**Results for crystals that contain yttrium: mean nearest-neighbour distances**

For 11 crystals that contain yttrium, the mean nearest-neighbour distances were calculated with MACE-MPA-0 using MACE 0.3.16 and are given below. The mean atomic mass is not a calculated result but follows from the chemical formula.

| crystal | mean nearest-neighbour distance (Å) | mean atomic mass (u) |
|---|---|---|
| YAl4BN6 (P3m1) | 1.8535 | 24.31 |
| YCo3 (R-3m) | 2.5486 | 66.43 |
| YSc4InN6 (Amm2) | 2.1571 | 38.97 |
| YCuAs2 (P4/nmm) | 2.6906 | 75.57 |
| LaYCo4Au4As4 (Pm) | 2.5311 | 110.79 |
| YFeNi4Se8 (F-43m) | 2.4510 | 72.24 |
| YScO3 (Pmn2_1) | 2.1827 | 36.37 |
| LaYH2O4 (P-1) | 1.6440 | 36.73 |
| NaYO2 (P6_3/mmc) | 2.1774 | 35.97 |
| LaYAl2O6 (I-42m) | 2.0156 | 37.78 |
| Y2InCu3O6 (C2/m) | 1.9513 | 48.27 |

At the extremes of mean nearest-neighbour distance lie YCuAs2, with 2.6906 Å, and LaYH2O4, with 1.6440 Å. A higher mean atomic mass mostly goes with a larger mean nearest-neighbour distance. Y2InCu3O6 departs from this trend: its mean atomic mass of 48.27 u exceeds the 36.37 u of YScO3, yet its mean nearest-neighbour distance of 1.9513 Å is smaller than the 2.1827 Å of YScO3. The mean atomic mass of YScO3, 36.37 u, is close to that of LaYH2O4, 36.73 u. Their mean nearest-neighbour distances, 2.1827 Å and 1.6440 Å, are not.